Computed values of the formation energy, mean nearest-neighbour distance and effective electron mass are given for 11 crystals of space group Pm. We used PBEsol within Quantum ESPRESSO.

| crystal | formation energy (eV/atom) | mean nearest-neighbour distance (Å) | electron mass (mₑ) |
|---|---|---|---|
| ScZnAlSnN4 | -0.7863 | 1.98 | 0.18 |
| Ge2SnN4 | -0.0142 | 1.87 | 0.19 |
| ScZn2GaIn2O8 | -1.9879 | 1.99 | 0.24 |
| CdSiH2O4 | -1.6706 | 1.39 | 0.34 |
| Si2GeN4 | -0.8917 | 1.75 | 0.42 |
| ScAlB2N4 | -1.1024 | 1.65 | 0.89 |
| HfMoO5 | -2.5494 | 1.87 | 0.93 |
| Zr2HfSi3N8 | -1.1621 | 1.84 | 1.11 |
| K2PNO6 | -1.5895 | 1.63 | 1.72 |
| Cs3RbAs4O8 | -1.5105 | 2.06 | 2.45 |
| Y2Ti4AgAuO12 | -2.7187 | 1.94 | 6.03 |

Knowing the mean nearest-neighbour distance of a crystal here does not indicate its formation energy in any clear way. Among these crystals, the mean nearest-neighbour distance is largest for Cs3RbAs4O8 (2.06 Å). It is smallest for CdSiH2O4 (1.39 Å).